**Computed maximum gap near the Fermi level and defect formation energy for a set of point defects in crystals that contain aluminium**

Calculated values (PBEsol, VASP 6.6.1) of the maximum gap near the Fermi level and defect formation energy are tabulated for 11 point defects in crystals that contain aluminium.

| crystal | crystal structure | defect | max. gap near the Fermi level (eV) | defect formation energy (eV) |
|---|---|---|---|---|
| AlGa2P3 | P3m1 | Al vacancy (site 1 of 2), cell of 35 atoms | 0.9 | 4.8 |
| AlN | zinc blende | N interstitial, cell of 55 atoms | 1.1 | 7.9 |
| Al2CdSe4 | I-4 | Cd interstitial, cell of 36 atoms | 1.9 | 2.9 |
| AlInP2 | P-4m2 | P-on-In antisite, cell of 32 atoms | 0.5 | 2.2 |
| Al2AsP | Pmn2_1 | As-on-P antisite, cell of 32 atoms | 1.2 | 0.3 |
| Al4As3P | Amm2 | Al vacancy (next to 2 As and 2 P), cell of 31 atoms | 1.0 | 4.5 |
| AlIn2N3 | Cmc2_1 | In interstitial, cell of 25 atoms | 0.4 | 7.8 |
| Al6GaBP8 | F-43m | B-on-P antisite (next to 3 Al and 1 Ga), cell of 32 atoms | 0.8 | 3.4 |
| ScAlN2 | P4/mmm | Al vacancy, cell of 31 atoms | 0.6 | 6.3 |
| AlGa3Sb4 | Cm | Al-on-Ga antisite (site 4 of 4), cell of 32 atoms | 0.2 | 0.0 |
| AlGa2InO6 | Cm | O vacancy (next to 1 Al, 2 Ga and 1 In), cell of 29 atoms | 1.8 | 3.7 |

No clear relation between the maximum gap near the Fermi level and the defect formation energy is seen in this table. Averaged over the 3 crystals that contain nitrogen, the defect formation energy is 7.3 eV. Over the remaining crystals it is 2.7 eV. The highest defect formation energy in the table is found for the N interstitial in AlN (7.9 eV), the lowest for the Al-on-Ga antisite in AlGa3Sb4 (0.0 eV).

All defects were taken as neutral. Their energies refer to atoms exchanged with the pure elements.